### Crystals of four elements compared by formation energy and volume per atom

Calculated values of formation energy and volume per atom for 8 crystals of four elements are collected in the table. The calculations used PBE in the unnamed plane-wave code. The column of mean atomic mass follows from the formula alone. PBE usually gives volumes slightly larger than measured, and so densities slightly too low.

```
crystal       structure  formation energy (eV/atom)  mean atomic mass (u)  volume per atom (Å³)
K4CrPtF12          R-3m                     -2.4475                 35.08                 16.88
LiFeAsO4           Pnma                     -1.3885                 28.81                 11.49
Sr3CaHg2Sn2       P-4m2                     -0.6588                117.69                 32.04
K2Ag2GeSe4         Fddd                     -0.6416                 75.83                 29.20
Ni3Pt5Si6Ge2         Pm                     -0.5399                 91.58                 14.65
Pd7IrSi6Ge2          Pm                     -0.5323                 78.18                 15.35
Ca3HfAs2C         P-6m2                     -0.4939                 65.80                 24.32
HfMoSi2C4          P3m1                      0.0576                 47.33                 12.49
```

Across the table, the mean atomic mass and the formation energy vary without a clear connection. At the top of the range, HfMoSi2C4 reaches a formation energy of 0.0576 eV/atom. At the bottom stands K4CrPtF12 with -2.4475 eV/atom.